### Distance to the site's neighbours, change in volume per atom and density of states near the Fermi level in a set of point defects in crystals that contain chromium

The following table holds calculated values. It gives the distance to the site's neighbours, change in volume per atom and density of states near the Fermi level for 12 point defects in crystals that contain chromium. The calculations used PBEsol in VASP 6.6.1.

```
crystal    crystal structure                      defect  mean distance to neighbours (Å)  change in volume (%)  DOS within 0.4 eV of the Fermi level (states/eV per atom)
CrB4                    Immm                     16.7% V                           2.1706                  0.96                                                      0.169
Sr2HfCrO6              Fm-3m  Sc-doped, cell of 40 atoms                           2.0058                  2.68                                                      0.259
NbCrO4                 I-4m2                        5% N                           1.9227                 −0.26                                                      0.293
Ti2CrCN2               P-3m1   B-doped, cell of 24 atoms                           2.1559                  1.04                                                      0.358
Nb2Cr2CN                P4mm   W-doped, cell of 24 atoms                           2.1603                 −0.71                                                      0.443
TaCrC2                  R-3m                      25% Mn                           2.0834                 −0.48                                                      0.514
Cr4FeCuS8              F-43m                     6.25% P                           2.2898                 −0.28                                                      0.561
Nb3CrMoN5               P3m1                       20% S                           2.4695                  7.94                                                      0.563
CrMoN2              P6_3/mmc                    12.5% Ti                           2.1397                 −0.42                                                      0.576
Cr2Al                 I4/mmm                      20% Si                           2.6731                 −1.92                                                      0.750
CrP                     Pnma  Mn-doped, cell of 32 atoms                           2.3079                 −0.33                                                      0.883
HfCrFe2               P4/mmm                      25% Zr                           2.7867                  0.38                                                      1.216
```

The distance to the site's neighbours ranges from 1.9227 Å for NbCrO4 with 5% N to 2.7867 Å for HfCrFe2 with 25% Zr. Crystals with a higher density of states near the Fermi level mostly have a larger distance to the site's neighbours as well. TaCrC2 with 25% Mn and CrB4 with 16.7% V form an exception. TaCrC2 with 25% Mn has the higher density of states near the Fermi level of the two, with 0.514 states/eV per atom against 0.169 states/eV per atom. Its distance to the site's neighbours, however, is smaller, with 2.0834 Å against 2.1706 Å.